Crystals of space group P3m1: calculated longitudinal speed of sound, elastic constant C12, volume per atom and formation energy

The table below lists the calculated longitudinal speed of sound, elastic constant C12, volume per atom and formation energy of 12 crystals of space group P3m1. All values were obtained with PET-OMat-S in UPET.

\begin{tabular}{lrrrr}
\hline
crystal & longitudinal speed of sound (km/s) & C12 (GPa) & volume per atom (Å³) & formation energy (eV/atom) \\
\hline
Ti2Mo2CN3 & 8.521 & 144 & 10.1 & -0.795 \\
Zr2VCN2 & 8.045 & 147 & 11.2 & -1.282 \\
HfTi2W3N6 & 6.762 & 175 & 10.3 & -0.871 \\
TaVMoP3 & 6.627 & 99 & 14.6 & -0.785 \\
Co3Ni5Si2Ge2 & 5.664 & 214 & 11.3 & -0.321 \\
Mg5Zn3SeS7 & 5.492 & 45 & 22.4 & -1.158 \\
Ta3NbNi8 & 5.168 & 156 & 12.9 & -0.221 \\
MgSiAs2 & 4.554 & 45 & 24.7 & -0.144 \\
Zn3HgSeS3 & 4.162 & 41 & 22.7 & -0.591 \\
NbSnPbC & 3.375 & 59 & 21.7 & 0.660 \\
CuHgSeS & 3.335 & 48 & 23.6 & -0.100 \\
Zn2HgTe3 & 3.177 & 26 & 31.9 & -0.351 \\
\hline
\end{tabular}

As a rule, though not without exceptions, a higher elastic constant C12 goes along with a smaller volume per atom in this set. An exception is Co3Ni5Si2Ge2: its elastic constant C12 is higher than that of Ti2Mo2CN3 (214 GPa against 144 GPa), yet its volume per atom is larger (11.3 Å³ against 10.1 Å³). The elastic constant C12 ranges from 26 GPa for Zn2HgTe3 up to 214 GPa for Co3Ni5Si2Ge2.